**Formation energy and band gap computed for crystals of three elements**

We calculated the formation energy and band gap of 10 crystals of three elements with PBEsol, using Quantum ESPRESSO. The results are listed below.

```json
[
  {"crystal": "BaSiF6", "structure": "R-3m", "formation energy (eV/atom)": -3.63, "band gap (eV)": 7.69},
  {"crystal": "Y2SeO2", "structure": "I4/mmm", "formation energy (eV/atom)": -3.16, "band gap (eV)": 2.13},
  {"crystal": "BaNbO3", "structure": "P6_3/mmc", "formation energy (eV/atom)": -2.92, "band gap (eV)": 0.00},
  {"crystal": "LaSb3O8", "structure": "Cm", "formation energy (eV/atom)": -1.81, "band gap (eV)": 1.46},
  {"crystal": "BaPbO3", "structure": "Imma", "formation energy (eV/atom)": -1.80, "band gap (eV)": 0.26},
  {"crystal": "MgCd4Se5", "structure": "I-4m2", "formation energy (eV/atom)": -0.69, "band gap (eV)": 0.78},
  {"crystal": "KAgTe", "structure": "P4/nmm", "formation energy (eV/atom)": -0.59, "band gap (eV)": 0.73},
  {"crystal": "Pt6Si2Ge", "structure": "P-6", "formation energy (eV/atom)": -0.58, "band gap (eV)": 0.00},
  {"crystal": "FeCo2B", "structure": "Pnma", "formation energy (eV/atom)": -0.24, "band gap (eV)": 0.00},
  {"crystal": "InAu2N", "structure": "P4/mmm", "formation energy (eV/atom)": 0.75, "band gap (eV)": 0.00}
]
```

Crystals with a higher formation energy mostly have a smaller band gap. KAgTe and BaNbO3 run counter to this tendency. The formation energy of KAgTe (-0.59 eV/atom) exceeds that of BaNbO3 (-2.92 eV/atom), whereas the band gap of KAgTe (0.73 eV) is larger than that of BaNbO3 (0.00 eV).